**Table of band gap and density for crystals of space group P2_1 that contain oxygen**

Each of the 13 crystals of space group P2_1 that contain oxygen in the table was calculated with PBEsol in VASP 6.6.1, and the columns give the band gap and density that came out.

<table>
<tr><th>crystal</th><th>band gap (eV)</th><th>density (g/cm³)</th></tr>
<tr><td>HfVO4</td><td>0.000</td><td>8.269</td></tr>
<tr><td>VWO4</td><td>0.000</td><td>7.994</td></tr>
<tr><td>ScTaO4</td><td>3.116</td><td>7.424</td></tr>
<tr><td>WTeO6</td><td>0.468</td><td>6.433</td></tr>
<tr><td>SiGeSn2O8</td><td>1.398</td><td>6.240</td></tr>
<tr><td>ZrHfTi2O8</td><td>2.747</td><td>6.103</td></tr>
<tr><td>ZnI2O6</td><td>2.908</td><td>5.381</td></tr>
<tr><td>CrWO6</td><td>1.185</td><td>5.318</td></tr>
<tr><td>NbAlO4</td><td>2.561</td><td>5.212</td></tr>
<tr><td>Li2H2SeO5</td><td>4.150</td><td>2.584</td></tr>
<tr><td>Na2PHO4</td><td>4.831</td><td>2.579</td></tr>
<tr><td>AlPO4</td><td>5.544</td><td>2.122</td></tr>
<tr><td>Li2H2SO5</td><td>5.822</td><td>2.077</td></tr>
</table>

The 3 crystals that contain hydrogen have a mean band gap of 4.934 eV, the others one of 1.993 eV. The density and the band gap broadly run against each other here. Where the density is higher, the band gap is mostly smaller. An example that breaks the trend is ScTaO4, which has a higher density than CrWO6 (7.424 g/cm³ and 5.318 g/cm³) but a band gap that is larger (3.116 eV and 1.185 eV).